### Calculated mean nearest-neighbour distance and formation energy of crystals that contain tantalum

The table below gives the mean nearest-neighbour distance and formation energy of 19 crystals that contain tantalum, as calculated with MS2 in VASP. The mean atomic mass given in the table is determined by the composition alone and does not derive from the calculations.

```
crystal	structure	mean nearest-neighbour distance (Å)	formation energy (eV/atom)	mean atomic mass (u)
TaSiC2	Pmm2	1.8163	0.5176	58
TaW2Mo	P4/mmm	2.7465	-0.0730	161
Ta3W5	Pmmm	2.7426	-0.0736	183
Ta3Sb	Pm-3n	2.6948	-0.1903	166
TiTaNbCo9	P4mm	2.5139	-0.2443	71
Ta3WC4	Pm-3m	2.2117	-0.3432	97
Ta3Pt	Pm-3n	2.6405	-0.4308	184
Ta3VC4	Pm-3m	2.1957	-0.5141	80
Ta2AlC	P6_3/mmc	2.3353	-0.5317	100
TaW2MoP4	Amm2	2.4596	-0.5360	96
Ta3NbC4	Cmmm	2.2181	-0.5542	85
TaC	rock salt	2.2240	-0.5769	96
TiTa3C4	Pm-3m	2.2102	-0.7095	80
HfTaWN3	P3m1	2.1835	-0.8311	98
Li2TaAsO6	P4/m	1.9472	-2.0916	37
TaSbO5	P2/m	1.9418	-2.1827	55
LiTa2AgO6	R3	1.9852	-2.4200	57
TaNbIn2O8	P2	1.9574	-2.4618	53
Li2TaVO6	P4/m	1.9695	-2.4883	34
```

The mean atomic mass generally increases with the mean nearest-neighbour distance. Where the mean nearest-neighbour distance is larger, the mean atomic mass is for the most part higher too. Compare TiTaNbCo9 and HfTaWN3: the mean nearest-neighbour distance is larger for TiTaNbCo9 (2.5139 Å against 2.1835 Å), whereas the mean atomic mass of TiTaNbCo9 is lower (71 u against 98 u). This does not follow the tendency. The mean nearest-neighbour distance ranges from 1.8163 Å for TaSiC2 to 2.7465 Å for TaW2Mo.